Results for crystals that contain scandium: transverse speed of sound and bulk modulus

The unnamed code was used with PBEsol to calculate the transverse speed of sound and bulk modulus of 11 crystals that contain scandium. The table gives the results.

| crystal | structure | transverse speed of sound (km/s) | bulk modulus (GPa) |
|---|---|---|---|
| ScAlCu2SeS3 | P1 | 2.2 | 63.49 |
| Sc2Zn4FeGe2 | I4/mmm | 2.8 | 95.87 |
| Sc2Sn2O7 | C2/m | 2.9 | 117.22 |
| Y2Sc2O | P4/mmm | 3.2 | 74.21 |
| Y3Sc2InP6 | P3m1 | 3.4 | 94.28 |
| Ca2ScBiO6 | R-3 | 3.5 | 125.32 |
| Sc4Al3Ru | Im-3m | 3.8 | 100.34 |
| Sc2Ga2InN5 | C2/m | 4.2 | 200.59 |
| Sc2O3 | Pnma | 4.2 | 186.21 |
| Sc2N | I4_1/amd | 4.6 | 119.15 |
| ScAlInN3 | P-3m1 | 4.8 | 212.68 |

In bulk modulus, ScAlInN3 leads the table with 212.68 GPa. ScAlCu2SeS3 comes last with 63.49 GPa. Crystals with a higher transverse speed of sound mostly have a higher bulk modulus as well. Y2Sc2O is an exception. Its transverse speed of sound is higher than that of Sc2Zn4FeGe2, 3.2 km/s against 2.8 km/s. Yet its bulk modulus is lower, 74.21 GPa against 95.87 GPa.